Values of volume per atom and density of states near the Fermi level obtained for crystals of space group P6_3/mmc that contain ruthenium

The following table contains the volume per atom and density of states near the Fermi level of 9 crystals of space group P6_3/mmc that contain ruthenium. These values were obtained by calculation with PBEsol, run in Quantum ESPRESSO. The mean atomic mass given in the table was not a result of the calculations but followed from the chemical formula.

| crystal | mean atomic mass (u) | volume per atom (Å³) | DOS within 0.2 eV of the Fermi level (states/eV per atom) |
|---|---|---|---|
| PtRu2 | 132 | 13.906 | 1.143 |
| FeRu3 | 90 | 12.491 | 0.862 |
| CoRu2 | 87 | 12.411 | 0.982 |
| Ga3Ru2 | 82 | 15.290 | 0.492 |
| Ru2Si | 77 | 12.995 | 1.314 |
| Ru2P3 | 59 | 14.790 | 0.625 |
| Al3Ru2 | 57 | 15.297 | 0.499 |
| Ru2C3 | 48 | 9.081 | 0.571 |
| Ru2B3 | 47 | 9.219 | 0.200 |

The largest volume per atom in the table was that of Al3Ru2 (15.297 Å³), and the smallest was that of Ru2C3 (9.081 Å³). The values did not reveal any clear connection between the volume per atom and the mean atomic mass.